For 10 crystals of space group P-62m that contain germanium, the following table gives the lattice parameter a and formation energy as calculated with LDA in VASP.

| crystal | a (Å) | formation energy (eV/atom) |
|---|---|---|
| PdWGe | 6.2251 | 0.0333 |
| MnPdGe | 6.9424 | -0.1820 |
| Mn3Pd3SiGe2 | 6.4692 | -0.2503 |
| Pt2Ge | 6.7304 | -0.3683 |
| Pd2Ge | 6.6296 | -0.5756 |
| CaCdGe | 7.1402 | -0.5797 |
| ScZnGe | 6.6578 | -0.5919 |
| ScAgGe | 6.7406 | -0.6607 |
| Ti3Co3Si2Ge | 5.9286 | -0.8183 |
| Ti3Pd3Si2Ge | 6.3711 | -0.8384 |

Comparing the lattice parameter a with the formation energy, we see no consistent pattern in this table. Of the crystals in the table, 3 contain silicon. Their mean lattice parameter a is 6.2563 Å, that of the others 6.7237 Å.